None of the values below were measured. The work function and surface energy of these 8 films that contain nitrogen were calculated with PBE in VASP 6.6.1.

```
crystal,crystal structure,film,work function (eV),surface energy (J/m²)
Nb2WCN2(11-20),P3m1,8.8 Å,4.2,3.022
TaVN2(100),Imm2,5.8 Å,4.2,2.986
TaNb2N3(10-10),R32,7.4 Å,4.1,2.925
TaMoN(100),P4/nmm,7.7 Å,4.0,3.123
NbN(10-10),NiAs type,7.7 Å,3.6,2.148
Hf3N2(11-20),R-3m,11.3 Å,3.2,2.417
ZrMoN2(11-20),P-6m2,3.7 Å,3.1,1.342
Zr2HfCN2(010),Imm2,4.6 Å,2.4,1.591
```

For work function, the 3 crystals that contain tantalum average 4.1 eV, against 3.3 eV for the others. By and large, the larger the work function, the higher the surface energy. TaVN2(100) and TaMoN(100) go against this tendency. TaVN2(100) has the larger work function (4.2 eV against 4.0 eV), yet its surface energy is lower than that of TaMoN(100): 2.986 J/m² compared with 3.123 J/m².